Results for crystals of space group R-3m: formation energy, density of states near the Fermi level and Fermi velocity

Calculations with PBEsol in Quantum ESPRESSO gave the formation energy, density of states near the Fermi level and Fermi velocity of the 16 crystals of space group R-3m listed here. Unlike the other columns, the mean atomic mass was obtained from the formula alone.

| crystal | mean atomic mass (u) | formation energy (eV/atom) | DOS within 0.2 eV of the Fermi level (states/eV per atom) | mean Fermi velocity (×10⁵ m/s) |
|---|---|---|---|---|
| CoCu3 | 62.39 | 0.08 | 0.659 | 4.388 |
| MnFe | 55.39 | 0.03 | 1.588 | 3.171 |
| PdPt3 | 172.91 | -0.02 | 1.800 | 3.710 |
| In2AsP | 83.88 | -0.05 | 0.528 | 7.100 |
| ZnCu | 64.46 | -0.07 | 0.274 | 11.451 |
| HgZnTe2 | 130.29 | -0.10 | 0.570 | 6.738 |
| FePt | 125.46 | -0.11 | 0.759 | 4.447 |
| NbAuP2 | 87.96 | -0.13 | 0.415 | 3.672 |
| Al3Ru | 45.50 | -0.23 | 0.457 | 7.405 |
| Al3Rh | 45.96 | -0.41 | 0.455 | 5.971 |
| TiCrC2 | 30.97 | -0.44 | 0.473 | 2.908 |
| LaCo2Si | 71.22 | -0.48 | 0.849 | 2.587 |
| Mn2PF | 39.96 | -0.58 | 0.666 | 3.175 |
| Sc2PSe | 49.96 | -1.71 | 0.380 | 5.760 |
| TaGaO2 | 70.67 | -1.75 | 0.323 | 6.879 |
| Hf2CO | 96.25 | -1.86 | 0.265 | 7.230 |

Of all entries, the Fermi velocity of ZnCu was highest (11.451 ×10⁵ m/s), and that of LaCo2Si was lowest (2.587 ×10⁵ m/s). As a tendency, the density of states near the Fermi level was lower for crystals with a higher Fermi velocity. Against this tendency, the density of states near the Fermi level of HgZnTe2 (0.570 states/eV per atom) was higher than that of NbAuP2 (0.415 states/eV per atom), even though its Fermi velocity was higher (6.738 ×10⁵ m/s against 3.672 ×10⁵ m/s). The comparison of FePt with TiCrC2 gave another exception. FePt had the higher Fermi velocity, at 4.447 ×10⁵ m/s against 2.908 ×10⁵ m/s, and yet its density of states near the Fermi level was higher, at 0.759 states/eV per atom against 0.473 states/eV per atom. The Fermi velocity of PdPt3 (3.710 ×10⁵ m/s) was close to that of NbAuP2 (3.672 ×10⁵ m/s). Their density of states near the Fermi level, however, was clearly different, at 1.800 states/eV per atom and 0.415 states/eV per atom.